Calculated band gaps of crystals of space group I-4

This page collects calculated band gaps for 16 crystals of space group I-4. The calculations used r2SCAN as implemented in VASP 6.6.1. Structure relaxation was done earlier, with PBEsol. The mean atomic mass is not a calculated result. It follows from the formula.

| crystal | band gap (eV) | mean atomic mass (u) |
|---|---|---|
| AlGaInBiSb4 | 0.00 | 113 |
| Ga4SbAsP2 | 1.13 | 67 |
| AlGa4As5 | 1.20 | 68 |
| YNbSi2O8 | 3.17 | 30 |
| BaCaW2O8 | 4.73 | 56 |
| AlPS4 | 2.56 | 31 |
| Al5As4P | 1.81 | 47 |
| HfSiGeSnO8 | 3.40 | 44 |
| ZnIn2Se4 | 1.47 | 87 |
| HfTiGe2O8 | 3.05 | 42 |
| ScNbGe2O8 | 3.41 | 34 |
| HfGe2SnO8 | 3.09 | 48 |
| SrCaHfTaO6 | 0.00 | 58 |
| ZnCu2GeSe4 | 0.29 | 73 |
| Al2CuAgSe4 | 1.47 | 68 |
| BaMgWMoO8 | 3.65 | 47 |

Sorting by mean atomic mass roughly reverses the order by band gap: a higher mean atomic mass mostly goes with a smaller band gap. An exception appears with BaCaW2O8, whose mean atomic mass of 56 u exceeds that of AlPS4 (31 u). Its band gap, 4.73 eV, is nevertheless larger than that of AlPS4, 2.56 eV. A further case is ZnIn2Se4 against SrCaHfTaO6: mean atomic mass of 87 u for ZnIn2Se4 and 58 u for SrCaHfTaO6, so ZnIn2Se4 has the higher mean atomic mass, whereas the band gap of ZnIn2Se4 is larger (1.47 eV against 0.00 eV). Crystals that contain oxygen (8 of them) average 3.06 eV in band gap, compared with 1.24 eV for the remaining entries.